# Table of maximum zone-centre phonon frequency without LO shift and Fermi velocity for crystals of space group P4/mmm

For 11 crystals of space group P4/mmm, we worked out the maximum zone-centre phonon frequency without LO shift and Fermi velocity. The method was PBE, and the program was SIESTA 5.4.2. The table shows the values. The mean atomic mass is fixed by the formula. The calculations do not change it.

| crystal | max. phonon at Γ, no LO shift (cm⁻¹) | mean Fermi velocity (×10⁵ m/s) | mean atomic mass (u) |
|---|---|---|---|
| Co2CuMo | 263.4 | 2.51 | 69.3 |
| MnFePd2 | 249.4 | 3.07 | 80.9 |
| LiNiO2 | 657.2 | 3.27 | 24.4 |
| La2ZnAu | 134.7 | 3.44 | 135.0 |
| PtIr | 184.5 | 4.38 | 193.7 |
| CdHgS2 | 242.9 | 4.42 | 94.3 |
| ZrGeN2 | 418.5 | 6.72 | 48.0 |
| Al2CuRh | 360.6 | 7.03 | 55.1 |
| Al2Pt | 326.2 | 8.13 | 83.0 |
| Al2Ir | 365.0 | 8.49 | 82.1 |
| In3Ag | 114.3 | 9.87 | 113.1 |

LiNiO2 has the highest maximum zone-centre phonon frequency without LO shift in the table, at 657.2 cm⁻¹. In3Ag has the lowest maximum zone-centre phonon frequency without LO shift, at 114.3 cm⁻¹. Crystals with a higher mean atomic mass mostly have a lower maximum zone-centre phonon frequency without LO shift. This is a trend, not a strict rule.

PtIr does not fit the trend when compared with In3Ag. It has the higher mean atomic mass of the two (193.7 u and 113.1 u). However, its maximum zone-centre phonon frequency without LO shift is higher (184.5 cm⁻¹ and 114.3 cm⁻¹). Al2Pt and MnFePd2 are also an exception. Al2Pt has the higher mean atomic mass (83.0 u against 80.9 u), but its maximum zone-centre phonon frequency without LO shift is higher (326.2 cm⁻¹ against 249.4 cm⁻¹).